Results for crystals of space group P-3m1: transverse speed of sound, maximum zone-centre phonon frequency without LO shift and Young's modulus

This table contains 9 crystals of space group P-3m1 together with their transverse speed of sound, maximum zone-centre phonon frequency without LO shift and Young's modulus. None of the values were taken from elsewhere, since I calculated all of them with PBEsol in the unnamed plane-wave code.

```
crystal     transverse speed of sound (km/s)  max. phonon at Γ, no LO shift (cm⁻¹)  Young's modulus (GPa)
ZrMo3N4                                  5.0                                   606                 541.55
Ta2NbP3                                  3.0                                   377                 222.03
Zn2SnS3                                  2.6                                   275                  90.22
Nb4W5                                    2.6                                   245                 265.35
Ba2Ti3PbO9                               4.0                                   749                 273.70
LaScAl2O6                                3.8                                   840                 183.74
HfMo2C3                                  3.8                                   667                 387.16
CuAu5Sn6                                 1.5                                   217                  69.38
Ti3Ni2                                   2.4                                   261                  91.78
```

As far as I can see, the maximum zone-centre phonon frequency without LO shift tends to be higher where the transverse speed of sound is higher, with some exceptions. For ZrMo3N4 and LaScAl2O6, the relation is reversed. The transverse speed of sound of ZrMo3N4 is higher (5.0 km/s against 3.8 km/s), but its maximum zone-centre phonon frequency without LO shift is lower (606 cm⁻¹ against 840 cm⁻¹). At the top of the range for maximum zone-centre phonon frequency without LO shift is LaScAl2O6 with 840 cm⁻¹, and at the bottom is CuAu5Sn6 with 217 cm⁻¹.